## Films with (11-20) faces: calculated surface energy and band gap

The table lists the surface energy and band gap of 10 films with (11-20) faces, calculated with PBEsol in GPAW 26.7.0.

| crystal | crystal structure | film | surface energy (J/m²) | band gap (eV) |
|---|---|---|---|---|
| Ge2SnSe3(11-20) | P3m1 | 4.0 Å | 0.262 | 0.97 |
| Zn2PI(11-20) | P3m1 | 4.0 Å | 0.279 | 2.83 |
| SrCdF4(11-20) | R-3m | 5.9 Å | 0.536 | 3.87 |
| LiCrPBr(11-20) | P3m1 | 7.0 Å | 0.654 | 0.18 |
| KNbS2(11-20) | P6_3/mmc | 3.4 Å | 0.827 | 0.00 |
| Y(11-20) | hcp | 3.6 Å | 1.202 | 0.00 |
| MgZnO2(11-20) | R3m | 8.1 Å | 1.233 | 1.93 |
| TiAs(11-20) | NiAs type | 7.2 Å | 1.522 | 0.00 |
| ZrSiC2(11-20) | R3m | 4.9 Å | 1.772 | 0.00 |
| FeCo(11-20) | WC type | 4.8 Å | 2.678 | 0.00 |

The highest surface energy in the table belongs to FeCo(11-20) (2.678 J/m²), the lowest to Ge2SnSe3(11-20) (0.262 J/m²). Where the surface energy is higher, the band gap is usually smaller. The tendency does not hold for SrCdF4(11-20) and Ge2SnSe3(11-20). With 0.536 J/m² against 0.262 J/m², SrCdF4(11-20) leads in surface energy, while its band gap of 3.87 eV is larger than the 0.97 eV of Ge2SnSe3(11-20). Likewise, MgZnO2(11-20) has a higher surface energy than LiCrPBr(11-20), with 1.233 J/m² against 0.654 J/m², and yet the band gap of MgZnO2(11-20), at 1.93 eV, is larger than the value of 0.18 eV for LiCrPBr(11-20).